The table below lists the effective electron mass and band gap of 13 crystals that contain indium, calculated with LDA in SIESTA. All crystal structures had first been relaxed with PBE, and the calculations were then carried out on those structures. We should add that the mean atomic mass does not come from the calculations, since it is fixed by the chemical formula alone.

| crystal | structure | electron mass (mₑ) | mean atomic mass (u) | band gap (eV) |
|---|---|---|---|---|
| AlInS3 | R3c | 0.12 | 47.6 | 1.214 |
| Al2In3P5 | R3m | 0.10 | 55.3 | 1.149 |
| Ga5InP6 | Cm | 0.09 | 54.1 | 1.037 |
| Al2InN3 | P-3m1 | 0.35 | 35.1 | 2.095 |
| Sc2Al2GaInN6 | Amm2 | 0.28 | 34.4 | 0.666 |
| AlGaIn2O6 | Cm | 0.19 | 42.2 | 1.159 |
| AlInB2N4 | R3m | 0.45 | 27.4 | 0.962 |
| Al4GaInN6 | R3 | 0.25 | 31.4 | 2.616 |
| ScGaIn2O6 | R3 | 0.27 | 44.0 | 2.111 |
| Sc10GaInN12 | C2/m | 0.23 | 33.4 | 0.335 |
| In2HgS4 | P-42m | 0.15 | 79.8 | 0.964 |
| ScAlIn2N4 | Cm | 0.18 | 44.7 | 1.219 |
| YAlIn2N4 | Cm | 0.14 | 50.2 | 0.689 |

The effective electron mass ranges from 0.09 mₑ for Ga5InP6 up to 0.45 mₑ for AlInB2N4. We can see a general tendency here: where the mean atomic mass is higher, the effective electron mass is mostly smaller. Al2InN3 is one case that doesn't fit. Its mean atomic mass of 35.1 u is higher than the 31.4 u of Al4GaInN6. Its effective electron mass of 0.35 mₑ is larger than the 0.25 mₑ of Al4GaInN6. A further exception appears when we compare ScGaIn2O6 with Sc10GaInN12. Although ScGaIn2O6 has a higher mean atomic mass than Sc10GaInN12, 44.0 u as opposed to 33.4 u, its effective electron mass is larger, at 0.27 mₑ compared with 0.23 mₑ. The 7 crystals that contain nitrogen have a mean effective electron mass of 0.27 mₑ, while the remaining ones average 0.15 mₑ.